## The density, volume per atom and maximum zone-centre phonon frequency without LO shift of crystals of two elements

The following table contains the density, volume per atom and maximum zone-centre phonon frequency without LO shift of 9 crystals of two elements. None of the values are measured. They were obtained from calculations with optB86b-vdW in VASP. The column for mean atomic mass comes from the chemical formula alone and not from the calculations.

| crystal | structure | density (g/cm³) | mean atomic mass (u) | volume per atom (Å³) | max. phonon at Γ, no LO shift (cm⁻¹) |
|---|---|---|---|---|---|
| AlIr | CsCl type | 13.407 | 109.60 | 13.574 | 286 |
| LuPt3 | Cu3Au type | 18.907 | 190.05 | 16.692 | 168 |
| YRh | CsCl type | 8.091 | 95.91 | 19.682 | 147 |
| AlRu | CsCl type | 7.945 | 64.03 | 13.382 | 316 |
| LiPd | CsCl type | 7.232 | 56.68 | 13.014 | 384 |
| GeSn | zinc blende | 5.436 | 95.67 | 29.222 | 223 |
| YCu | CsCl type | 6.184 | 76.23 | 20.467 | 145 |
| SiGe3 | P3m1 | 4.467 | 61.49 | 22.857 | 383 |
| SiSn | Pmma | 4.489 | 73.40 | 27.149 | 392 |

Among the crystals in the table, GeSn has the largest volume per atom, at 29.222 Å³, and LiPd the smallest, at 13.014 Å³. In general, the density is lower where the volume per atom is larger, with some exceptions. The comparison of LuPt3 with LiPd runs against this pattern. Although LuPt3 has a larger volume per atom (16.692 Å³ versus 13.014 Å³), its density of 18.907 g/cm³ is higher than that of LiPd (7.232 g/cm³). Despite its larger volume per atom, LuPt3 has the higher density. Its atoms have a mean mass of 190.05 u, while those of LiPd have a mean mass of 56.68 u, and this difference accounts for the result.